The table lists the formation energy and mean nearest-neighbour distance of 10 crystals that contain carbon, calculated with PBEsol+D3(BJ) in VASP.

```
crystal    structure  formation energy (eV/atom)  mean nearest-neighbour distance (Å)
CO2            I-4m2                       -1.07                                1.392
CO2              R32                       -0.94                                1.387
Ca3TeC         Pm-3m                       -0.64                                2.642
Ca3SeC         Pm-3m                       -0.64                                2.608
Ca3CS          Pm-3m                       -0.62                                2.588
SiGe2C3         P3m1                        0.16                                1.922
SnC         wurtzite                        0.70                                2.169
SnC           P6_3mc                        0.71                                2.171
SnC      zinc blende                        0.71                                2.173
As2TeC2        P-3m1                        0.82                                2.073
```

In this table, mean nearest-neighbour distance and formation energy show no clear relation. The 3 crystals that contain tin have a mean formation energy of 0.71 eV/atom, the others a mean of -0.42 eV/atom. The formation energy ranges from -1.07 eV/atom for CO2 (I-4m2) to 0.82 eV/atom for As2TeC2.